Table of volume per atom and net spin moment per atom for crystals that contain phosphorus

The table lists the volume per atom and net spin moment per atom of 10 crystals that contain phosphorus, calculated with PBE+U in VASP 6.6.1.

| crystal | structure | volume per atom (Å³) | net moment per atom (μB) |
|---|---|---|---|
| NiAgPO4 | Pnma | 11.36 | 0.0 |
| MnSbPO5 | C2/m | 12.63 | 0.0 |
| Eu2Ni12SiP6 | P-6 | 12.78 | 0.0 |
| Li2VP2O8 | Cc | 12.79 | 0.1 |
| GdNi8As2P3 | Pmmn | 13.28 | 0.5 |
| Mg2VP2O9 | I4cm | 13.34 | 0.1 |
| EuFe2Ni3P3 | Cmcm | 13.39 | 0.8 |
| EuNi4P2 | P4_2/mnm | 13.46 | 1.0 |
| EuIr2P2 | P3_221 | 18.73 | 1.4 |
| EuGa2P2 | P2/m | 22.48 | 1.4 |

- The 4 crystals that contain oxygen have a mean net spin moment per atom of 0.1 μB, the others one of 0.8 μB.
- On the whole, the volume per atom is larger where the net spin moment per atom is larger, although the tendency is not strict.
- An exception is seen for GdNi8As2P3 and Mg2VP2O9: GdNi8As2P3 has the larger net spin moment per atom of the two (0.5 μB against 0.1 μB), yet its volume per atom is smaller (13.28 Å³ against 13.34 Å³).